Table of minimum direct gaps for crystals that contain sodium

This table holds minimum direct gaps for 12 crystals that contain sodium. The values come from SCAN calculations run in GPAW. The crystal structures had been relaxed with PBE before these calculations. Mean atomic masses are listed for reference. They follow from the formula alone.

| crystal | structure | mean atomic mass (u) | minimum direct gap (eV) |
|---|---|---|---|
| NaHO | Cmcm | 13.33 | 3.4 |
| NaNO2 | Imm2 | 17.25 | 3.0 |
| NaAsF6 | R-3 | 26.49 | 5.9 |
| Na3BrCl2 | Immm | 36.63 | 5.1 |
| NaNbO2 | P6_3/mmc | 36.97 | 1.9 |
| NaNbS2 | P6_3/mmc | 45.00 | 1.5 |
| NaLi2TiCuSe4 | P-42m | 51.57 | 2.1 |
| K4Na4SiGe3As8 | C2 | 54.69 | 1.0 |
| NaNbSe2 | P6_3/mmc | 68.46 | 1.2 |
| CsNaICl | R3m | 79.56 | 4.0 |
| Na2Bi2SeS3 | Imm2 | 79.89 | 0.9 |
| NaAuBr3 | C2/m | 91.93 | 0.5 |

In most pairs, the crystal with the higher mean atomic mass has the smaller minimum direct gap. CsNaICl and NaNbO2 go against this. The mean atomic mass is 79.56 u for CsNaICl and 36.97 u for NaNbO2, while the minimum direct gap is 4.0 eV for CsNaICl and 1.9 eV for NaNbO2, so CsNaICl has the larger minimum direct gap despite its higher mean atomic mass. For the minimum direct gap, the two ends of the table are NaAuBr3 at 0.5 eV and NaAsF6 at 5.9 eV.